**Densities of states near the Fermi level of crystals that contain selenium, calculated values**

Using rev-vdW-DF2 in CP2K, we calculated the densities of states near the Fermi level of 15 crystals that contain selenium, which the table below summarizes. Prior to these calculations, the structures were relaxed with PBE+D3(BJ). Unlike the other columns, the mean atomic mass is derived from the formula rather than calculated.

```
crystal,structure,mean atomic mass (u),DOS within 0.2 eV of the Fermi level (states/eV per atom)
NbWSeS3,P3m1,75.32,0.45
ZrHfTaSe6,P312,102.72,0.37
NbWSe4,Cm,98.77,0.50
Ga2Ag2Se3S,P3m1,78.02,0.40
TaWSe4,P-6m2,113.45,0.42
Nb2Se3S,P3m1,75.80,0.92
ZrPtTeSe3,Cm,108.47,0.26
TiReSeS3,P3m1,68.20,0.64
NbWSe2S2,P-6m2,83.13,0.48
TiPtTeSe3,Cm,101.24,0.27
ZrTiSe2S2,P-3m1,60.19,0.17
TaSnSe2S2,P3m1,86.95,0.47
TaPtSe4,P2/m,115.32,0.57
Ti3Se4S2,P-3m1,58.18,0.29
TaSe2,P6_3/mmc,112.96,0.82
```

Across these crystals, the mean atomic mass does not follow the density of states near the Fermi level in any clear way. Of the crystals in the table, Nb2Se3S has the highest density of states near the Fermi level (0.92 states/eV per atom) and ZrTiSe2S2 the lowest density of states near the Fermi level (0.17 states/eV per atom). Such calculations leave open whether each crystal can be prepared. Some of them exist only on paper.